### Calculated band gaps of crystals that contain lithium

Calculations with optB88-vdW in SIESTA give the band gaps of 14 crystals that contain lithium, collected in the table. The crystal structures were relaxed beforehand with PBEsol. Mean atomic masses follow from the composition and are not outputs of the calculations.

| crystal | structure | mean atomic mass (u) | band gap (eV) |
|---|---|---|---|
| LiIr3 | Imm2 | 145.9 | 0.000 |
| LiGaAgPt | F-43m | 94.9 | 0.000 |
| Cs2LiBiCl6 | Fm-3m | 69.4 | 3.589 |
| Cs2LiLaCl6 | Fm-3m | 62.4 | 4.673 |
| CsLiTa2O6 | Fm-3m | 59.8 | 2.042 |
| Cs2LiYCl6 | Fm-3m | 57.4 | 4.823 |
| LiTa2AgO6 | R3 | 57.3 | 2.206 |
| RbLiTa2O6 | R32 | 55.0 | 2.282 |
| NaLiTa2O6 | R32 | 48.8 | 2.946 |
| LiSbS2 | C2/c | 48.2 | 0.000 |
| LiNbO3 | R-3 | 29.6 | 3.910 |
| LiMgMn3ZnO8 | R3m | 27.8 | 0.000 |
| Li3Ti8O16 | P-4m2 | 24.4 | 0.000 |
| Li2MnFeO4 | P2 | 23.6 | 0.000 |

A mean band gap of 4.362 eV is found for the 3 crystals that contain chlorine, against 1.217 eV for all others. Across these crystals, the mean atomic mass does not follow the band gap in any evident way.

Whether each of these crystals can actually be made is not addressed by such calculations. Some are known only as hypothetical structures.